### Density of states near the Fermi level, density and volume per atom of crystals of three elements

The density of states near the Fermi level, density and volume per atom in the following table were computed in VASP with revTPSS, for 12 crystals of three elements.

```
crystal          structure  DOS within 0.2 eV of the Fermi level (states/eV per atom)  density (g/cm³)  volume per atom (Å³)
TaNbN2               P-6m2                                                      0.058             11.6                 10.81
HfTi2C3              P-3m1                                                      0.146              7.9                 10.87
Ag5AuSn2              Amm2                                                      0.263             11.1                 18.18
ZrTaC2                R-3m                                                      0.284             10.3                 11.90
Ta2GaC            P6_3/mmc                                                      0.367             13.1                 14.01
NbAl6W              P4/mmm                                                      0.401              6.0                 15.26
NbMoN2                Pmm2                                                      0.402              8.6                 10.45
LaTiO3    cubic perovskite                                                      0.405              6.4                 12.23
VMoN2                P-3m1                                                      0.485              7.8                  9.32
YOs2Si2             I4/mmm                                                      0.576             10.6                 16.42
NbAl2Ni              I-4m2                                                      0.851              5.9                 14.48
Sc3InB               Pm-3m                                                      0.932              4.3                 20.26
```

Of all the crystals here, Ta2GaC has the highest density (13.1 g/cm³), while Sc3InB has the lowest (4.3 g/cm³). The density and the density of states near the Fermi level mostly move in opposite directions here: when the density is higher, the density of states near the Fermi level tends to be lower. YOs2Si2 and NbAl6W go against this. The density of YOs2Si2 is higher (10.6 g/cm³ against 6.0 g/cm³), but its density of states near the Fermi level is higher than that of NbAl6W (0.576 states/eV per atom against 0.401 states/eV per atom). Ta2GaC and HfTi2C3 go against the tendency as well: Ta2GaC has the higher density (13.1 g/cm³ against 7.9 g/cm³), yet its density of states near the Fermi level of 0.367 states/eV per atom is higher than the 0.146 states/eV per atom of HfTi2C3.